**Results for crystals of space group C2/m: Young's modulus, bulk modulus and density**

Listed below are the Young's modulus, bulk modulus and density of 9 crystals of space group C2/m. The numbers come from calculations with PET-MAD-S 1.6 as the method and UPET as the code.

| crystal | Young's modulus (GPa) | bulk modulus (GPa) | density (g/cm³) |
|---|---|---|---|
| Y2Al3As2 | 114 | 76.4 | 4.8 |
| Y5InN6 | 252 | 156.1 | 6.2 |
| Cs2SiS4 | 21 | 15.2 | 3.1 |
| Hg3Os4Si3 | 113 | 135.4 | 14.0 |
| AlGaS3 | 109 | 79.2 | 3.4 |
| HfTi2CN2 | 394 | 241.4 | 8.2 |
| W5Se8 | 114 | 92.5 | 10.0 |
| ScAl2In3N6 | 323 | 217.4 | 6.7 |
| Hf2V2CN3 | 351 | 270.4 | 10.3 |

Of all crystals in the table, Hg3Os4Si3 has the highest density, at 14.0 g/cm³, and Cs2SiS4 the lowest, at 3.1 g/cm³. As a rule, where the density is higher, the bulk modulus is higher too. Compare Hg3Os4Si3 with HfTi2CN2: although Hg3Os4Si3 has the higher density, 14.0 g/cm³ as opposed to 8.2 g/cm³, its bulk modulus (135.4 GPa) is lower than that of HfTi2CN2 (241.4 GPa). A further exception is W5Se8: its density of 10.0 g/cm³ is higher than that of Y5InN6 (6.2 g/cm³), yet its bulk modulus of 92.5 GPa is lower than that of Y5InN6, which is 156.1 GPa.